**On the lattice parameter c, density of states near the Fermi level and mean nearest-neighbour distance of crystals of space group Pmm2 that contain sulfur**

Here I collect 10 crystals of space group Pmm2 that contain sulfur together with their lattice parameter c, density of states near the Fermi level and mean nearest-neighbour distance. All values come from my own PBE calculations in VASP.

| crystal | c (Å) | DOS within 0.2 eV of the Fermi level (states/eV per atom) | mean nearest-neighbour distance (Å) |
|---|---|---|---|
| KTiSO | 6.3802 | 0.479 | 2.235 |
| LaCoSO2 | 5.9539 | 0.594 | 2.093 |
| CdCuSeS | 5.8436 | 0.758 | 2.390 |
| MgCuSeS | 5.8268 | 0.699 | 2.364 |
| ZrWS2 | 5.7518 | 0.548 | 2.535 |
| K2TaNbS6 | 5.7375 | 0.128 | 2.525 |
| LiNbSO | 5.1521 | 0.313 | 2.080 |
| Ba2Ge2SO5 | 5.0533 | 0.166 | 2.071 |
| CdPbSeS | 4.4239 | 0.049 | 2.742 |
| ZnGeSeS | 4.1929 | 0.080 | 2.482 |

Of the crystals in the table, CdCuSeS has the highest density of states near the Fermi level (0.758 states/eV per atom) and CdPbSeS the lowest (0.049 states/eV per atom). As a rough rule, the higher the density of states near the Fermi level, the larger the lattice parameter c, with some exceptions. Not every pair fits. For MgCuSeS and KTiSO the density of states near the Fermi level is 0.699 states/eV per atom and 0.479 states/eV per atom, the lattice parameter c 5.8268 Å and 6.3802 Å, so MgCuSeS has the smaller lattice parameter c in spite of its higher density of states near the Fermi level.